Films that contain platinum: work function, maximum atomic spin moment and surface energy

Tabulated are calculated work function, maximum atomic spin moment and surface energy (PBE, the unnamed code) for 7 films that contain platinum.

```
crystal,crystal structure,film,work function (eV),max. spin moment of an atom (μB),surface energy (J/m²)
MnPtTe2(10-10),P-3m1,3.7 Å,4.487,4.34,0.24
CuAuPtRu(110),Pmm2,4.5 Å,5.184,0.31,1.37
Ni2PdPt(110),Pmmm,8.7 Å,5.164,0.87,1.60
NiPt(101),P4/mmm,4.3 Å,5.324,0.83,1.70
NiCu3Pt2(10-10),P-3m1,9.3 Å,5.057,0.30,1.70
Fe3Co2Pt(100),P2/m,19.0 Å,4.865,2.96,1.77
Fe2NiPt(010),C2/m,4.0 Å,4.605,2.97,2.03
```

Crystals with a larger work function mostly have a smaller maximum atomic spin moment. NiPt(101) and NiCu3Pt2(10-10) run against this trend. The work function of NiPt(101) is larger (5.324 eV against 5.057 eV), but its maximum atomic spin moment is larger (0.83 μB against 0.30 μB). Among these crystals, NiPt(101) shows the largest work function and MnPtTe2(10-10) the smallest, with 5.324 eV and 4.487 eV.